Table of mean nearest-neighbour distance and in-plane Young's modulus for single layers

This table gives the mean nearest-neighbour distance and in-plane Young's modulus of 13 single layers as calculated with SevenNet-0 in SevenNet 0.13.0.

```
crystal     mean nearest-neighbour distance (Å)  in-plane Young's modulus (N/m)
Hf2BrN2Cl                                2.3627                           95.92
SnSb2Te4                                 3.0849                           38.54
SnSeS                                    2.6428                           39.25
YCl3                                     2.6659                           12.25
Hf2IBrN2                                 2.4194                          102.68
SbBrO                                    2.4902                           37.91
CdSe                                     2.7980                           59.32
NbS2                                     2.4935                           72.75
ZrSnTeSe2S                               2.6701                           26.78
GaIn3Te4                                 2.7799                           29.96
MoSe2                                    2.5466                           62.47
PtTe2                                    2.7102                            4.40
CrClO                                    2.1418                           87.70
```

In most pairs of crystals, the one with the larger mean nearest-neighbour distance has the lower in-plane Young's modulus. The mean nearest-neighbour distance of SnSb2Te4 is larger than that of YCl3, 3.0849 Å compared with 2.6659 Å, and still its in-plane Young's modulus is higher: 38.54 N/m for SnSb2Te4, 12.25 N/m for YCl3. The comparison of CdSe with SbBrO shows yet another exception of the same kind. With 2.7980 Å, CdSe has the larger mean nearest-neighbour distance (against 2.4902 Å for SbBrO), and still its in-plane Young's modulus, 59.32 N/m, is higher than the 37.91 N/m obtained for SbBrO. In the mean nearest-neighbour distance column, the top value is found for SnSb2Te4 and the bottom value for CrClO, 3.0849 Å and 2.1418 Å respectively.